Computed electron affinity and minimum direct gap of sheets that contain tellurium

For 6 sheets that contain tellurium, the table gives the electron affinity and minimum direct gap, as calculated with rev-vdW-DF2 in VASP. Structural relaxation was done separately, with PBE+D3(BJ).

```
crystal,form,electron affinity (eV),minimum direct gap (eV)
WTeS,single layer,3.67,1.441
CuTe2Cl,3 layers,4.65,0.698
BiSbTe3,2 layers,4.58,0.484
Ga5InTe6,2 layers,3.96,1.167
Bi2Te2Se,2 layers,4.79,0.542
Bi2Te3,single layer,4.50,1.293
```

Bi2Te2Se has the largest electron affinity in the table, 4.79 eV, and WTeS the smallest, 3.67 eV. Crystals with a larger electron affinity mostly have a smaller minimum direct gap. CuTe2Cl and BiSbTe3 go against this. CuTe2Cl has the larger electron affinity (4.65 eV against 4.58 eV), yet its minimum direct gap is larger: 0.698 eV against 0.484 eV. For the 3 crystals that contain bismuth, the electron affinity averages 4.62 eV. For the remaining crystals it averages 4.09 eV.